## Table of density, Debye temperature, maximum zone-centre phonon frequency without LO shift and longitudinal speed of sound for crystals of space group C2/m that contain platinum

Calculated values of density, Debye temperature, maximum zone-centre phonon frequency without LO shift and longitudinal speed of sound are given below for 9 crystals of space group C2/m that contain platinum. All were obtained with EAM in LAMMPS.

```
crystal   density (g/cm³)  elastic Debye temperature (K)  max. phonon at Γ, no LO shift (cm⁻¹)  longitudinal speed of sound (km/s)
AgAuPt2             18.52                            213                                188.83                                 3.8
Pd2Pt3              17.92                            262                                193.44                                 4.5
Pd3Pt2              16.03                            275                                211.32                                 4.7
Co2NiPt3            16.44                            282                                252.91                                 4.3
CoNi2Pt3            16.54                            276                                253.81                                 4.3
Co2PdPt             13.38                            319                                262.38                                 4.8
Fe3Ni2Pt            11.51                            298                                285.05                                 4.4
Al2Cu2Pt             9.04                            288                                310.65                                 4.4
Fe9CoPt2            11.44                            409                                323.12                                 5.4
```

- The Debye temperature and the maximum zone-centre phonon frequency without LO shift tend to rise together, with a higher Debye temperature usually accompanied by a higher maximum zone-centre phonon frequency without LO shift.
- One departure from this is found for Co2PdPt compared with Al2Cu2Pt. The Debye temperature is higher for Co2PdPt (319 K against 288 K), but the maximum zone-centre phonon frequency without LO shift is lower (262.38 cm⁻¹ against 310.65 cm⁻¹).
- For Fe9CoPt2, a maximum zone-centre phonon frequency without LO shift of 323.12 cm⁻¹ is obtained, the highest in the table. The lowest, 188.83 cm⁻¹, is obtained for AgAuPt2.